### Calculated band gaps of crystals of three elements

This page gathers band gaps for 12 crystals of three elements. None of these numbers are measured. They come from optB88-vdW calculations run in VASP 6.6.1. Before running these calculations, we relaxed all structures with r2SCAN. Unlike the other columns, the mean atomic mass is taken from the formula and not from the calculations.

```
crystal  structure  band gap (eV)  mean atomic mass (u)
InAu3Pd       P3m1          0.000                 162.4
SiPbAs2      I-42d          0.000                  96.3
NiAuSn2       P3m1          0.000                 123.3
LaFeO3        R-3c          0.000                  48.6
WMoN2         P3m1          0.000                  77.0
ZrHfSe4     P2_1/m          0.658                  97.6
CdPbTe2     Pmc2_1          0.802                 143.7
LaScSe3       Pnma          1.272                  84.2
HfTi3O8       Cmmm          1.930                  37.5
InBO3         R-3c          2.987                  34.7
CaWO4       I4_1/a          4.070                  48.0
SiCO4        P-6m2          5.372                  17.3
```

On the whole, a larger band gap goes with a lower mean atomic mass in this table. Expect some exceptions. An example that breaks the pattern: CdPbTe2 (band gap 0.802 eV, mean atomic mass 143.7 u) and LaFeO3 (band gap 0.000 eV, mean atomic mass 48.6 u). Although the band gap of CdPbTe2 is larger, its mean atomic mass is higher. Crystals that contain oxygen (5 of them) have a mean band gap of 2.872 eV, whereas the other crystals average 0.390 eV.